**Table of formation energy and lattice parameter a for crystals of space group P6/mmm**

Listed below are 7 crystals of space group P6/mmm with their formation energy and lattice parameter a. All values were calculated with MS1 in VASP.

| crystal | formation energy (eV/atom) | a (Å) |
|---|---|---|
| CoPb | 0.311 | 5.3780 |
| CoSb | -0.049 | 5.3442 |
| CoSn | -0.135 | 5.2214 |
| SrGa2Ag3 | -0.309 | 5.7889 |
| SrGa2Ir3 | -0.446 | 5.5635 |
| SrGa2Au3 | -0.578 | 5.9192 |
| SrGa2Pt3 | -0.927 | 5.6308 |

Of all crystals listed, SrGa2Au3 has the largest lattice parameter a, at 5.9192 Å, and CoSn the smallest, at 5.2214 Å. Where the formation energy is higher, the lattice parameter a is mostly smaller.

Against this tendency, CoPb has a higher formation energy than CoSn (0.311 eV/atom against -0.135 eV/atom) and still a larger lattice parameter a (5.3780 Å against 5.2214 Å). Averaged over the 4 crystals that contain gallium, the lattice parameter a comes to 5.7256 Å. The other crystals give a mean of 5.3145 Å.